Table of densities of states near the Fermi level: crystals that contain gallium

For 12 crystals that contain gallium we have calculated the densities of states near the Fermi level with r2SCAN, and the runs were done in VASP 6.6.1. The results are tabulated below. These runs used structures relaxed previously with PBEsol. The column of mean atomic mass comes from the chemical formula, not from the calculations.

| crystal | structure | DOS within 0.2 eV of the Fermi level (states/eV per atom) | mean atomic mass (u) |
|---|---|---|---|
| GaAlSb2 | Cm | 0.361 | 85.06 |
| ZnAlGa | P4mm | 0.317 | 54.03 |
| GaInAs2 | Pmmn | 0.511 | 83.60 |
| Ga3Sb2As | P3m1 | 0.018 | 87.94 |
| Al2GaPt2 | P3m1 | 0.165 | 102.77 |
| ZrGaCo2 | Heusler | 0.346 | 69.70 |
| Ga2Cu | P4/mmm | 0.295 | 67.66 |
| GaBSb2 | R3m | 0.037 | 81.01 |
| CsGaRu2O6 | P4/mmm | 0.266 | 50.08 |
| ScNbGa4 | F222 | 0.647 | 69.46 |
| Mn2GaNiN | P4/mmm | 0.635 | 50.46 |
| GaPt3 | Cu3Au type | 0.617 | 163.74 |

In this table there is no clear relation between mean atomic mass and density of states near the Fermi level. The highest density of states near the Fermi level in the table belongs to ScNbGa4 (0.647 states/eV per atom), and the lowest to Ga3Sb2As (0.018 states/eV per atom).

Although the mean atomic mass of CsGaRu2O6 (50.08 u) is close to that of Mn2GaNiN (50.46 u), the density of states near the Fermi level is quite different, 0.266 states/eV per atom for CsGaRu2O6 and 0.635 states/eV per atom for Mn2GaNiN. Taking only the 3 crystals that contain antimony gives a mean density of states near the Fermi level of 0.139 states/eV per atom. The rest of the table gives 0.422 states/eV per atom.